**Crystals that contain zirconium: formation energy and density of states near the Fermi level from calculation**

The formation energy and density of states near the Fermi level shown for these 12 crystals that contain zirconium are calculated values, obtained with PBEsol in GPAW.

```
crystal     structure  formation energy (eV/atom)  DOS within 0.2 eV of the Fermi level (states/eV per atom)
ZrTiPd2Si4         Pm                     −0.5941                                                      0.305
ZrAlCu2       Heusler                     −0.3870                                                      0.316
ZrMn2Ru4Mo       R-3m                     −0.0272                                                      0.727
Zr2ZnPd       Heusler                     −0.3801                                                      1.383
ZrTeSe5          Amm2                     −0.2725                                                      0.452
ZrTiN2           R-3m                     −1.8906                                                      0.386
Zr2Ta3           R-3m                      0.1193                                                      1.644
Zr2Nb3CN4        Immm                     −1.3396                                                      0.403
Zr2TiN3         P-3m1                     −1.9083                                                      0.339
Zr3WSi2Ge2         Pm                     −0.6125                                                      0.539
ZrHfRe2W2        Imm2                     −0.2657                                                      0.642
Zr2InAu2       P4/mbm                     −0.5562                                                      0.598
```

- Crystals with a higher formation energy tend to have a higher density of states near the Fermi level as well.
- The rule does not hold for every pair. ZrTiPd2Si4 has a higher formation energy than ZrTiN2 (−0.5941 eV/atom against −1.8906 eV/atom), yet a lower density of states near the Fermi level (0.305 states/eV per atom against 0.386 states/eV per atom).
- The highest density of states near the Fermi level in the table belongs to Zr2Ta3, at 1.644 states/eV per atom, and the lowest density of states near the Fermi level to ZrTiPd2Si4, at 0.305 states/eV per atom.
- The 3 crystals that contain titanium have a mean density of states near the Fermi level of 0.343 states/eV per atom, against 0.745 states/eV per atom for the rest.
- Compare ZrAlCu2 and Zr2ZnPd: nearly equal in formation energy (−0.3870 eV/atom and −0.3801 eV/atom), they differ clearly in density of states near the Fermi level (0.316 states/eV per atom and 1.383 states/eV per atom).